**Formation energy and volume per atom for a set of crystals of three elements**

The following 14 crystals of three elements were calculated with MACE-MPA-0 in MACE, and the table gives their formation energy and volume per atom.

```json
[
  {"crystal": "LaScO3 (R3c)", "formation energy (eV/atom)": -3.666, "volume per atom (Å³)": 13.6},
  {"crystal": "Cd3PbS4 (Pm-3m)", "formation energy (eV/atom)": -0.476, "volume per atom (Å³)": 22.3},
  {"crystal": "TiSi3O8 (P3m1)", "formation energy (eV/atom)": -2.982, "volume per atom (Å³)": 19.0},
  {"crystal": "ZrHf2Se6 (Immm)", "formation energy (eV/atom)": -1.013, "volume per atom (Å³)": 23.1},
  {"crystal": "Fe2HgS4 (spinel)", "formation energy (eV/atom)": -0.263, "volume per atom (Å³)": 17.7},
  {"crystal": "InNi2Sn (Heusler)", "formation energy (eV/atom)": -0.047, "volume per atom (Å³)": 15.8},
  {"crystal": "AgAuPt2 (P2/m)", "formation energy (eV/atom)": -0.021, "volume per atom (Å³)": 16.5},
  {"crystal": "Fe6CoNi5 (P4/mmm)", "formation energy (eV/atom)": -0.031, "volume per atom (Å³)": 11.4},
  {"crystal": "Cu3Ag3Sn2 (P-6m2)", "formation energy (eV/atom)": 0.065, "volume per atom (Å³)": 17.1},
  {"crystal": "Sr4TeS3 (Pm-3m)", "formation energy (eV/atom)": -1.981, "volume per atom (Å³)": 30.6},
  {"crystal": "Cu2SnTe3 (Cc)", "formation energy (eV/atom)": -0.169, "volume per atom (Å³)": 29.4},
  {"crystal": "Hf3NbO8 (P-4m2)", "formation energy (eV/atom)": -3.398, "volume per atom (Å³)": 11.2},
  {"crystal": "SrTiO3 (P4mm)", "formation energy (eV/atom)": -3.297, "volume per atom (Å³)": 12.3},
  {"crystal": "ThPSe (P4/nmm)", "formation energy (eV/atom)": -1.441, "volume per atom (Å³)": 23.1}
]
```

Sorting the crystals by formation energy gives no systematic ordering of the volume per atom.